The table lists Debye temperature, shear modulus, minimum direct gap and lattice parameter a for 8 crystals with the rock-salt structure, all calculated with PBEsol in GPAW 26.7.0.

| crystal | elastic Debye temperature (K) | shear modulus (GPa) | minimum direct gap (eV) | a (Å) |
|---|---|---|---|---|
| AlN | 1205.98 | 227.62 | 5.5 | 4.055 |
| MgS | 576.05 | 55.31 | 3.7 | 5.180 |
| NaH | 516.26 | 20.80 | 4.5 | 4.778 |
| KCl | 237.80 | 10.24 | 5.1 | 6.230 |
| RbH | 202.69 | 9.21 | 2.7 | 5.919 |
| CsH | 151.71 | 7.57 | 2.1 | 6.253 |
| AgCl | 141.16 | 7.59 | 3.1 | 5.445 |
| CsBr | 113.47 | 5.71 | 4.3 | 7.201 |

Where the shear modulus was higher, the Debye temperature was mostly higher too. Against this tendency, AgCl had a higher shear modulus than CsH (7.59 GPa and 7.57 GPa) but a lower Debye temperature (141.16 K and 151.71 K). At the top of the range in shear modulus stood AlN with 227.62 GPa, and at the bottom CsBr with 5.71 GPa.